Crystals of space group P4/mmm that contain sulfur: calculated densities of states near the Fermi level

We consider 16 crystals of space group P4/mmm that contain sulfur. Their densities of states near the Fermi level were calculated at the PBE level with CP2K 2026.2 and are listed in the table. Relaxation of the crystal structures had been carried out earlier, with PBEsol. Unlike the other columns, the mean atomic mass is fixed by the formula and was not calculated.

<table>
<tr><th>crystal</th><th>DOS within 0.2 eV of the Fermi level (states/eV per atom)</th><th>mean atomic mass (u)</th></tr>
<tr><td>CaMoSO2</td><td>0.466</td><td>40</td></tr>
<tr><td>SrMoSO2</td><td>0.497</td><td>50</td></tr>
<tr><td>LaAlGa2S6</td><td>0.638</td><td>50</td></tr>
<tr><td>Sr2ZrTiS6</td><td>0.147</td><td>51</td></tr>
<tr><td>Mg2CdSnS4</td><td>0.073</td><td>51</td></tr>
<tr><td>TaNbS2F4</td><td>0.438</td><td>52</td></tr>
<tr><td>CrWS6</td><td>0.935</td><td>54</td></tr>
<tr><td>K2ZrWS6</td><td>0.373</td><td>55</td></tr>
<tr><td>LaYGa2S6</td><td>0.234</td><td>56</td></tr>
<tr><td>La2VCoS6</td><td>0.862</td><td>58</td></tr>
<tr><td>BaMoSO2</td><td>0.451</td><td>59</td></tr>
<tr><td>BaTi2PbS6</td><td>0.268</td><td>63</td></tr>
<tr><td>LaLuGa2S6</td><td>0.249</td><td>65</td></tr>
<tr><td>Ba2ZrSnS6</td><td>0.236</td><td>68</td></tr>
<tr><td>LaGa2BiS6</td><td>0.268</td><td>68</td></tr>
<tr><td>MoPbSO2</td><td>0.538</td><td>73</td></tr>
</table>

The density of states near the Fermi level ranges from 0.073 states/eV per atom for Mg2CdSnS4 to 0.935 states/eV per atom for CrWS6. For these crystals, knowing the density of states near the Fermi level says little about the mean atomic mass. In the series CaMoSO2 0.466 states/eV per atom, SrMoSO2 0.497 states/eV per atom, BaMoSO2 0.451 states/eV per atom, only one element changes, moving down a group of the periodic table, but the density of states near the Fermi level does not change in one direction throughout.